**Computed work function and density of states near the Fermi level of selected single layers**

The table lists the work function and density of states near the Fermi level of 9 single layers, calculated with LDA in SIESTA. The structures used here were first relaxed with PBEsol.

```
crystal     work function (eV)  DOS within 0.2 eV of the Fermi level (states/eV per atom)
Nb2Se3S                  5.974                                                      0.814
Hf2V2Se5S3               5.709                                                      0.438
CoNiO4                   8.022                                                      0.489
FeNiO4                   7.718                                                      0.375
Ta3SnSe8                 5.255                                                      0.412
ReMoSe2S2                4.767                                                      0.449
TaMoSe2S2                6.030                                                      0.604
NbMoSe2S2                6.052                                                      0.680
Ti2Te3S                  5.259                                                      0.649
```

Across these crystals, the work function does not follow the density of states near the Fermi level in any clear way. CoNiO4 has the largest work function in the table (8.022 eV), and ReMoSe2S2 has the smallest work function (4.767 eV).